Crystals that contain aluminium: calculated formation energy and density

We computed the formation energy and density of 14 crystals that contain aluminium with LDA in VASP 6.6.1. The values are listed below. No calculation is needed for the mean atomic mass, which follows from the formula.

```
crystal	mean atomic mass (u)	formation energy (eV/atom)	density (g/cm³)
BeAl (CsCl type)	18.0	0.3109	2.52
Sc3AlSi (Pm-3m)	38.0	-0.1197	2.71
Al5InP6 (C222)	36.3	-0.5374	2.89
Al2CdS4 (spinel)	42.1	-1.1079	3.71
MgAl2InSi2 (Pmn2_1)	41.5	0.0356	3.78
ZnAlInS4 (I-4)	47.9	-0.9156	3.79
Al4GaAs5 (Imm2)	55.2	-0.4345	4.09
Al4GaSb5 (Imm2)	78.6	-0.1323	4.56
AlAgSeS (R3m)	61.5	-0.5749	4.58
ZnAlGaSe4 (I-4)	68.3	-0.7051	4.96
AlInSe3 (P6_3/mmc)	75.7	-0.5605	5.34
AlTlCu2SeS3 (P1)	66.7	-0.5618	5.52
Al4CuRu (Cmmm)	45.4	-0.3597	5.54
LaAlO3 (P3m1)	42.8	-3.1501	5.63
```

At the two ends of the range in density are LaAlO3, with 5.63 g/cm³, and BeAl, with 2.52 g/cm³. In most cases, a higher mean atomic mass goes together with a higher density. The trend does not hold for Al4GaSb5 and LaAlO3. Although Al4GaSb5 has the higher mean atomic mass of the two (78.6 u against 42.8 u), its density is lower than that of LaAlO3 (4.56 g/cm³ against 5.63 g/cm³). The volume per atom is 28.61 Å³ for Al4GaSb5 and 12.61 Å³ for LaAlO3. Since density is mean atomic mass over volume per atom, this larger volume makes Al4GaSb5 the less dense crystal even though its atoms are heavier on average. Averaged over the 4 crystals that contain selenium, the density is 5.10 g/cm³. For the others, the mean is 3.92 g/cm³. Al2CdS4 and LaAlO3 have nearly the same mean atomic mass (42.1 u and 42.8 u), but their density differs clearly: 3.71 g/cm³ for Al2CdS4 and 5.63 g/cm³ for LaAlO3.